### Table of Grüneisen parameter and mean nearest-neighbour distance for crystals that contain selenium

The table listed the Grüneisen parameter and mean nearest-neighbour distance of 8 crystals that contain selenium, calculated with PET-OMAD-S in UPET.

```
crystal	Grüneisen parameter at 300 K	mean nearest-neighbour distance (Å)
MgCdSe2 (R3m)	0.491	2.59
Mg5Se4S (Immm)	1.800	2.67
LaYSe2 (P4/mmm)	2.310	2.93
Y4Se3S (Pm-3m)	2.636	2.81
ZnCdSe2 (Cm)	0.692	2.49
HfSnSe (P4/nmm)	1.839	2.78
TeSe (C2)	0.856	2.68
La4SeSO4 (C2/m)	1.496	2.53
```

LaYSe2 showed the largest mean nearest-neighbour distance in the table (2.93 Å), while the smallest mean nearest-neighbour distance, 2.49 Å, was found for ZnCdSe2. The crystals with the larger mean nearest-neighbour distance generally also had the larger Grüneisen parameter. Not every crystal followed this tendency. MgCdSe2, with a mean nearest-neighbour distance of 2.59 Å, had a larger mean nearest-neighbour distance than ZnCdSe2 (2.49 Å), yet its Grüneisen parameter of 0.491 was smaller than the 0.692 of ZnCdSe2. With a mean nearest-neighbour distance of 2.67 Å, Mg5Se4S was close to TeSe (2.68 Å), but its Grüneisen parameter of 1.800 differed clearly from the 0.856 of TeSe.